### Crystals that contain chlorine: computed minimum optical phonon frequency, transverse speed of sound and maximum zone-centre phonon frequency without LO shift

The following minimum optical phonon frequency, transverse speed of sound and maximum zone-centre phonon frequency without LO shift of 10 crystals that contain chlorine were calculated with SevenNet at the SevenNet-l3i5+D3(BJ) level.

| crystal | structure | min. optical phonon at Γ (cm⁻¹) | transverse speed of sound (km/s) | max. phonon at Γ, no LO shift (cm⁻¹) |
|---|---|---|---|---|
| LiBiSCl2 | Cmcm | 34.3 | 1.9 | 442.1 |
| Cs3MgCl5 | I4/mcm | 28.1 | 1.5 | 371.2 |
| Li2BiCl5 | I4/m | -95.3 | 1.7 | 488.2 |
| BaGaBCl2O3 | P6_3/m | -72.0 | 2.1 | 1157.8 |
| Rb3W2Cl9 | P6_3/mmc | -28.0 | 1.2 | 316.4 |
| Na3Ag2Cl5 | C2/m | 44.4 | 1.8 | 198.5 |
| Be2InN2Cl | P-6m2 | 84.3 | 3.9 | 726.0 |
| Cd3Bi2S2Cl8 | C2/m | 15.1 | 1.5 | 336.2 |
| AlCuNCl | P3m1 | 77.7 | 3.3 | 686.3 |
| Rb3Cr2Cl9 | P6_3/mmc | 23.3 | 1.5 | 385.7 |

As a rule, though not strictly, transverse speeds of sound and maximum zone-centre phonon frequencies without LO shift rise together in this table. Na3Ag2Cl5 and Cs3MgCl5 go against this tendency: Na3Ag2Cl5 has the higher transverse speed of sound (1.8 km/s against 1.5 km/s), yet its maximum zone-centre phonon frequency without LO shift is lower (198.5 cm⁻¹ against 371.2 cm⁻¹). Among these crystals, the highest transverse speed of sound belongs to Be2InN2Cl and the lowest transverse speed of sound to Rb3W2Cl9.

Imaginary phonon frequencies appear in this table with a negative sign. A structure with such frequencies is not stable in this form.